## Computed Poisson's ratio and band gap of selected crystals of space group P-4m2 that contain oxygen

Each row of the table is one of 8 crystals of space group P-4m2 that contain oxygen. The columns give the Poisson's ratio and band gap. All entries were obtained with PBEsol in the unnamed code.

```
crystal  Poisson's ratio  band gap (eV)
Gd2O3              0.320          1.217
Lu2O3              0.328          1.091
Zn2SeO             0.351          0.378
MgCdO2             0.382          1.000
Zn3CdO4            0.393          0.186
ZnCuO2             0.407          0.000
Cd2SeO             0.408          0.000
NiCuO2             0.414          0.000
```

- The table shows a tendency. A higher Poisson's ratio usually comes with a smaller band gap.
- An exception appears with MgCdO2 and Zn2SeO. With 0.382, MgCdO2 has the higher Poisson's ratio, while Zn2SeO has 0.351. The band gap of MgCdO2, 1.000 eV, is larger than the 0.378 eV of Zn2SeO.
- NiCuO2 has the highest Poisson's ratio of the table, 0.414. Gd2O3 has the lowest, 0.320.